Table of lattice parameter a and shear modulus for crystals of space group P31m that contain nitrogen

For 8 crystals of space group P31m that contain nitrogen I computed the lattice parameter a and shear modulus using r2SCAN as implemented in the unnamed plane-wave code. The values are collected below.

| crystal | a (Å) | shear modulus (GPa) |
|---|---|---|
| Sc6AsN5 | 6.364 | 40.37 |
| In6AsN5 | 6.349 | 48.34 |
| ScIn5N6 | 6.131 | 53.55 |
| GaIn5N6 | 6.038 | 63.43 |
| In5BN6 | 5.861 | 71.75 |
| GaIn2B3P3N3 | 5.721 | 93.23 |
| Al6AsN5 | 5.637 | 104.48 |
| Ga2InB3P3N3 | 5.622 | 109.56 |

Every crystal ranks in lattice parameter a exactly opposite to its rank in shear modulus. The largest lattice parameter a here belongs to Sc6AsN5, at 6.364 Å. At the other end is Ga2InB3P3N3, with 5.622 Å.